Comparing formation energy, density and mean nearest-neighbour distance among crystals that contain silicon

For 8 crystals that contain silicon, we collect here the formation energy, density and mean nearest-neighbour distance as calculated with PET-OMat-S using UPET 0.3.1. The mean atomic mass in the table requires no calculation, since it follows from the formula.

```
crystal,structure,formation energy (eV/atom),density (g/cm³),mean atomic mass (u),mean nearest-neighbour distance (Å)
CoNi3Si8,Cmmm,-0.40,4.855,38,2.3227
YCd3Si2,P6/mmm,0.11,6.103,80,2.9183
Co2PtRuSi8,R3m,-0.41,6.178,53,2.3462
Li4Ga4SiGe3,P-43m,-0.21,4.313,46,2.5758
YPt2Si2,P4/nmm,-1.10,10.235,107,2.5733
Si8GeSnC6,Pm,0.19,3.912,31,1.9702
Si3C,Pmn2_1,0.14,2.686,24,1.9329
Hf2CoNi3Si4,Cm,-0.74,8.668,70,2.3779
```

The mean atomic mass and the mean nearest-neighbour distance tend to rise together, with a higher mean atomic mass generally accompanied by a larger mean nearest-neighbour distance. Still, there are departures from the trend, such as Hf2CoNi3Si4 and Li4Ga4SiGe3. Here Hf2CoNi3Si4 has the higher mean atomic mass, at 70 u against 46 u, while its mean nearest-neighbour distance is smaller, at 2.3779 Å against 2.5758 Å. At one end of the range sits YCd3Si2, with a mean nearest-neighbour distance of 2.9183 Å. At the other end is Si3C, with 1.9329 Å.